Listed are 7 crystals of space group Pm that contain oxygen. For each, lattice parameter a and static permittivity were calculated with PBE, using VASP.

| crystal | a (Å) | static relative permittivity |
|---|---|---|
| MgCdPb2O4 | 5.388 | 12 |
| RbNaH2O2 | 4.289 | 12 |
| Mg2GeSnO4 | 4.938 | 12 |
| La2YScO6 | 6.346 | 18 |
| YGaH2O4 | 4.683 | 19 |
| SrPbS2O6 | 4.513 | 26 |
| BaTiSO2 | 4.913 | 29 |

The values of static permittivity give no clear indication of lattice parameter a here. Calculations like these do not establish that every listed crystal can be made. Some are known only on paper.